Crystals of two elements and their calculated Fermi velocity and density of states near the Fermi level

This entry collects the Fermi velocity and density of states near the Fermi level of 10 crystals of two elements. The values are results of PBEsol calculations performed with PySCF 2.15.1. Structural relaxation preceded these calculations and was carried out with r2SCAN. The column of mean atomic mass is derived from the chemical formulae rather than from the calculations.

| crystal | structure | mean atomic mass (u) | mean Fermi velocity (×10⁵ m/s) | DOS within 0.2 eV of the Fermi level (states/eV per atom) |
|---|---|---|---|---|
| PtRu | WC type | 148.1 | 3.611 | 1.388 |
| WSi2 | fluorite | 80.0 | 5.052 | 0.729 |
| WN | wurtzite | 98.9 | 3.951 | 0.689 |
| NbN | zinc blende | 53.5 | 3.735 | 0.687 |
| YS | zinc blende | 60.5 | 5.563 | 0.532 |
| NbN | rock salt | 53.5 | 8.419 | 0.485 |
| LuSi | Cmcm | 101.5 | 5.099 | 0.461 |
| AlAs | rock salt | 51.0 | 7.658 | 0.392 |
| NbGe2 | I4/mmm | 79.4 | 6.956 | 0.313 |
| AlP | NiAs type | 29.0 | 6.288 | 0.161 |

The highest Fermi velocity in the table belongs to NbN (rock salt) (8.419 ×10⁵ m/s). The lowest is that of PtRu (3.611 ×10⁵ m/s). As a rule, the density of states near the Fermi level and the Fermi velocity move in opposite directions in this table, although individual crystals may depart from this. The tendency does not hold for NbN (rock salt) and AlP. With a density of states near the Fermi level of 0.485 states/eV per atom, NbN (rock salt) lies above AlP at 0.161 states/eV per atom, yet the Fermi velocity of NbN (rock salt) is higher, with 8.419 ×10⁵ m/s against 6.288 ×10⁵ m/s.